We calculated the volume per atom, density, density of states near the Fermi level and Fermi velocity of 9 crystals that contain silicon with LDA, using VASP, and collected the results in the table.

```json
[
  {"crystal": "GaSiGe2", "structure": "P2", "volume per atom (Å³)": 17.05, "density (g/cm³)": 5.918, "DOS within 0.2 eV of the Fermi level (states/eV per atom)": 0.36, "mean Fermi velocity (×10⁵ m/s)": 10.581},
  {"crystal": "Cd2Si", "structure": "antifluorite", "volume per atom (Å³)": 20.89, "density (g/cm³)": 6.702, "DOS within 0.2 eV of the Fermi level (states/eV per atom)": 0.23, "mean Fermi velocity (×10⁵ m/s)": 9.636},
  {"crystal": "TaSi", "structure": "Cmmm", "volume per atom (Å³)": 15.18, "density (g/cm³)": 11.430, "DOS within 0.2 eV of the Fermi level (states/eV per atom)": 0.41, "mean Fermi velocity (×10⁵ m/s)": 8.339},
  {"crystal": "SiGePb2", "structure": "R3m", "volume per atom (Å³)": 26.79, "density (g/cm³)": 7.982, "DOS within 0.2 eV of the Fermi level (states/eV per atom)": 0.52, "mean Fermi velocity (×10⁵ m/s)": 8.028},
  {"crystal": "Si3C", "structure": "R3m", "volume per atom (Å³)": 14.18, "density (g/cm³)": 2.819, "DOS within 0.2 eV of the Fermi level (states/eV per atom)": 0.21, "mean Fermi velocity (×10⁵ m/s)": 7.529},
  {"crystal": "Pt2SiGe", "structure": "P4/mmm", "volume per atom (Å³)": 15.01, "density (g/cm³)": 13.575, "DOS within 0.2 eV of the Fermi level (states/eV per atom)": 0.48, "mean Fermi velocity (×10⁵ m/s)": 6.726},
  {"crystal": "SiPbAs2", "structure": "P3m1", "volume per atom (Å³)": 26.20, "density (g/cm³)": 6.101, "DOS within 0.2 eV of the Fermi level (states/eV per atom)": 0.34, "mean Fermi velocity (×10⁵ m/s)": 6.458},
  {"crystal": "WSi2", "structure": "fluorite", "volume per atom (Å³)": 16.39, "density (g/cm³)": 8.104, "DOS within 0.2 eV of the Fermi level (states/eV per atom)": 0.71, "mean Fermi velocity (×10⁵ m/s)": 5.116},
  {"crystal": "VSi2", "structure": "I4/mmm", "volume per atom (Å³)": 12.34, "density (g/cm³)": 4.803, "DOS within 0.2 eV of the Fermi level (states/eV per atom)": 0.40, "mean Fermi velocity (×10⁵ m/s)": 5.035}
]
```

In most cases a crystal with a higher density of states near the Fermi level than another also has a higher density. An exception is VSi2: its density of states near the Fermi level is higher than that of Cd2Si (0.40 states/eV per atom against 0.23 states/eV per atom), yet its density is lower (4.803 g/cm³ against 6.702 g/cm³). Among these crystals, Si3C has the lowest density (2.819 g/cm³) and Pt2SiGe the highest (13.575 g/cm³).